The table below lists the mean nearest-neighbour distance and surface energy of 12 films with (111) faces, as calculated with SevenNet-0 in SevenNet 0.13.0.

| crystal | crystal structure | film | mean nearest-neighbour distance (Å) | surface energy (J/m²) |
|---|---|---|---|---|
| SrCa3(111) | Cu3Au type | 6.4 Å | 3.8656 | 0.2 |
| LaPb3(111) | Cu3Au type | 11.5 Å | 3.2820 | 0.4 |
| In2Pt(111) | antifluorite | 18.7 Å | 2.7944 | 0.5 |
| Ge(111) | Pm-3m | 6.2 Å | 2.6198 | 0.5 |
| InAg3(111) | Cu3Au type | 12.2 Å | 2.9791 | 0.6 |
| NiSi2(111) | fluorite | 12.5 Å | 2.3284 | 0.8 |
| LaPd3(111) | Cu3Au type | 4.8 Å | 2.9038 | 0.9 |
| VZn3(111) | Cu3Au type | 6.5 Å | 2.6661 | 1.2 |
| Cu(111) | fcc | 8.4 Å | 2.5511 | 1.3 |
| CeB6(111) | Pm-3m | 7.1 Å | 1.7847 | 1.5 |
| Co3W(111) | Cu3Au type | 4.1 Å | 2.4892 | 2.5 |
| W(111) | bcc | 22.8 Å | 2.6496 | 4.4 |

Crystals with a larger mean nearest-neighbour distance tend to have a lower surface energy, although the relation is not strict. W(111) and NiSi2(111) form an exception: the larger mean nearest-neighbour distance belongs to W(111) (2.6496 Å, compared with 2.3284 Å), whereas its surface energy (4.4 J/m²) is higher than that of NiSi2(111) (0.8 J/m²). Ge(111) and W(111) have nearly the same mean nearest-neighbour distance (2.6198 Å and 2.6496 Å) but clearly different values of surface energy (0.5 J/m² and 4.4 J/m²). The mean nearest-neighbour distance ranges from 1.7847 Å for CeB6(111) to 3.8656 Å for SrCa3(111).